**Minimum direct gaps for a set of crystals that contain oxygen**

Calculations with vdW-DF, performed in SIESTA 5.4.2, yield the minimum direct gaps of the 10 crystals that contain oxygen listed below. All calculations use structures relaxed beforehand with PBEsol. The mean atomic mass given in the table is not a result of the calculations but follows directly from the chemical formula.

```
crystal              minimum direct gap (eV)  mean atomic mass (u)
ZrHf2Pb3O9 (P4/mmm)                     2.63                 80.92
Rb2AgPO4 (P2_1/m)                       2.52                 46.72
ScBiO3 (Pnma)                           2.99                 60.39
Li2TaSbO6 (R3)                          3.46                 41.26
LaScO3 (Pnma)                           4.01                 46.37
HfTiPb2O6 (Fm-3m)                       2.69                 73.68
KNaTaNbO6 (Pmmm)                        1.88                 43.19
BiVO4 (P4/nbm)                          1.46                 53.99
ZrTiO4 (P-4m2)                          2.48                 33.85
KLaSn2O6 (P4/mmm)                       1.93                 51.14
```

The minimum direct gap ranges from 1.46 eV for BiVO4 to 4.01 eV for LaScO3. A relation between the mean atomic mass and the minimum direct gap is not apparent from these data. For Rb2AgPO4 and LaScO3, nearly equal values of mean atomic mass (46.72 u, 46.37 u) are accompanied by clearly different values of minimum direct gap (2.52 eV, 4.01 eV).